Table of volume per atom and formation energy for crystals of three elements

Below are calculated volume per atom and formation energy for 12 crystals of three elements. The values come from r2SCAN calculations run in VASP 6.6.1. The column for mean atomic mass is derived from the formula alone.

```
crystal	volume per atom (Å³)	mean atomic mass (u)	formation energy (eV/atom)
HfNb5N6 (Cmmm)	10.90	60.59	-1.314
Zr2TiO6 (P-3m1)	10.43	36.26	-3.510
VInO4 (P2/c)	11.03	38.29	-2.260
Pd4SiGe (P-6)	14.59	87.73	-0.623
LiMg2Ag3 (P-3m1)	17.26	63.19	-0.202
Zr4GeBi7 (Pm)	25.84	158.37	-0.347
ZrHf3C4 (Pmmm)	12.60	84.34	-1.150
InBN2 (P-4m2)	10.03	38.41	-0.097
Hf3Si3As8 (Imm2)	22.19	87.08	-0.267
MgHfO3 (R3c)	11.24	50.16	-3.544
ZrCrN2 (P-6)	10.83	42.81	-0.961
W2MoN3 (Imm2)	10.21	84.28	-0.270
```

The mean atomic mass follows the volume per atom in most cases: a larger volume per atom, a higher mean atomic mass. Compare VInO4 and W2MoN3: volume per atom 11.03 Å³ and 10.21 Å³, mean atomic mass 38.29 u and 84.28 u. Despite the larger volume per atom, VInO4 has the lower mean atomic mass. The largest volume per atom belongs to Zr4GeBi7 and the smallest volume per atom to InBN2.